## Calculated outward shift of the neighbours, defect formation energy and maximum shift of a host atom of point defects in crystals that contain tellurium

I used UPET with PET-OMat-S to calculate the outward shift of the neighbours, defect formation energy and maximum shift of a host atom of 11 point defects in crystals that contain tellurium, and the table lists the results.

```
crystal      crystal structure                                                               defect  mean outward shift of neighbours (Å)  defect formation energy (eV)  max. shift of a host atom (Å)
NiTe2                CdI2 type                                  Te-on-Ni antisite, cell of 27 atoms                                  0.30                          2.54                           0.30
NiTeSe                    P3m1                                         Se vacancy, cell of 26 atoms                                  0.19                          0.96                           0.22
AgInTe2                  I-42d                                  Te-on-In antisite, cell of 32 atoms                                  0.16                          2.00                           0.16
InBi2SbTe6                   –   Sb-on-Te antisite (next to 1 Bi and 2 In), sheet, cell of 20 atoms                                  0.00                          1.02                           0.28
Cs2MnTe2                  Ibam                                         Te vacancy, cell of 29 atoms                                 −0.06                          3.37                           0.30
Bi2Sb2Te5Se                  –          Te vacancy (next to 2 Bi and 1 Sb), sheet, cell of 19 atoms                                 −0.06                          1.30                           0.17
In2SnTe                  I-42d                                  Sn-on-Te antisite, cell of 32 atoms                                 −0.13                          1.39                           0.18
Cd2TeSe                  P-4m2  Te vacancy, +2% biaxial strain in the (001) plane, cell of 31 atoms                                 −0.14                          2.24                           0.84
SnSb2Te2S2                R-3m                                  Sn-on-Te antisite, cell of 28 atoms                                 −0.15                         −0.82                           0.44
MgZn2CdTe4               P-4m2                 Te vacancy (next to 2 Mg and 2 Zn), cell of 31 atoms                                 −0.23                          3.06                           1.24
TeSe5                       P1                                         Te vacancy, cell of 29 atoms                                 −0.37                          1.12                           0.78
```

No clear trend links the defect formation energies in the table to the maximum shifts of a host atom. The Te vacancy in Cs2MnTe2 has the highest defect formation energy in the table, at 3.37 eV, while the Sn-on-Te antisite in SnSb2Te2S2 has the lowest, at −0.82 eV. The defect energies are for neutral defects, with atoms exchanged with the pure elements.